Calculated density, minimum direct gap and volume per atom of crystals that contain tellurium

Using rVV10 in the unnamed plane-wave code, I worked out the density, minimum direct gap and volume per atom for 10 crystals that contain tellurium, and these calculated values make up the table below. The column for mean atomic mass follows from the formula alone and did not need any calculation.

\begin{tabular}{lrrrrr}
\hline
crystal & structure & density (g/cm³) & mean atomic mass (u) & minimum direct gap (eV) & volume per atom (Å³) \\
\hline
CdPbTe2 & P6\_3mc & 6.36 & 143.70 & 0.95 & 37.5 \\
Ge4Te2SeS & Pm & 5.03 & 82.09 & 0.71 & 27.1 \\
WMoTe4 & C2/m & 8.22 & 131.70 & 0.93 & 26.6 \\
W2TeSe3 & P-3m1 & 8.96 & 122.03 & 1.24 & 22.6 \\
GeTe & wurtzite & 4.65 & 100.11 & 1.20 & 35.7 \\
Sc2GeTe2S2 & R3m & 4.35 & 68.84 & 0.82 & 26.3 \\
ScGeSbTe4 & R3m & 5.70 & 107.11 & 0.19 & 31.2 \\
SiTe2 & P2\_1/c & 4.64 & 94.43 & 0.85 & 33.8 \\
Te3H8C16 & P2\_12\_12\_1 & 2.69 & 21.59 & 1.73 & 13.3 \\
ZnPbTe2 & P3m1 & 5.85 & 131.94 & 1.20 & 37.5 \\
\hline
\end{tabular}

- Broadly speaking, the mean atomic mass and the density rise together, though there are some exceptions.
- One exception concerns CdPbTe2 and W2TeSe3. The mean atomic mass is higher for CdPbTe2 (143.70 u) than for W2TeSe3 (122.03 u), while the density of CdPbTe2, at 6.36 g/cm³, is lower than that of W2TeSe3, at 8.96 g/cm³.
- Although the atoms of CdPbTe2 are heavier, it is the less dense of the two because they take up more room, with a volume per atom of 37.5 Å³ compared with 22.6 Å³ for W2TeSe3. Density is the mean atomic mass divided by the volume per atom, so this fully accounts for the difference.
- The density is highest for W2TeSe3, at 8.96 g/cm³, and lowest for Te3H8C16, at 2.69 g/cm³.